Calculated density, effective electron mass and band gap of crystals that contain iodine

We list 12 crystals that contain iodine in the table below. Each row shows the density, effective electron mass and band gap of one crystal. These values were computed with PBEsol in VASP 6.6.1.

| crystal | structure | density (g/cm³) | electron mass (mₑ) | band gap (eV) |
|---|---|---|---|---|
| Cs2SnPbIBr5 | Pmmm | 4.55 | 0.14 | 0.654 |
| CsKPb2I6 | P4/mmm | 4.58 | 0.15 | 1.199 |
| Cs2Pb2I3Br3 | Cmmm | 4.81 | 0.16 | 1.297 |
| CaMgAsI | Pmm2 | 3.09 | 0.20 | 1.018 |
| CsKAgBiI2Br4 | I-4m2 | 4.75 | 0.25 | 0.838 |
| CsRb3I2Br2 | I4mm | 4.30 | 0.29 | 3.397 |
| K4SrSe2I2 | P4/mmm | 2.67 | 0.34 | 1.748 |
| Cs2Pb2I3Br3 | Pmm2 | 4.82 | 0.35 | 1.361 |
| Rb4IBr3 | Pm-3m | 3.46 | 0.36 | 4.027 |
| LiIO4 | I4_1/a | 4.56 | 0.44 | 1.550 |
| Rb2CdI4 | I4/mmm | 4.22 | 0.45 | 1.618 |
| Ca2SbI | P3m1 | 3.62 | 0.66 | 1.548 |

Crystals with a larger band gap mostly have a larger effective electron mass as well. CsRb3I2Br2 and Ca2SbI form an exception. CsRb3I2Br2 has the larger band gap of the two, with 3.397 eV against 1.548 eV. Its effective electron mass, however, is smaller, with 0.29 mₑ against 0.66 mₑ. The mean band gap is 3.014 eV for the 3 crystals that contain rubidium. It is 1.246 eV for all other crystals.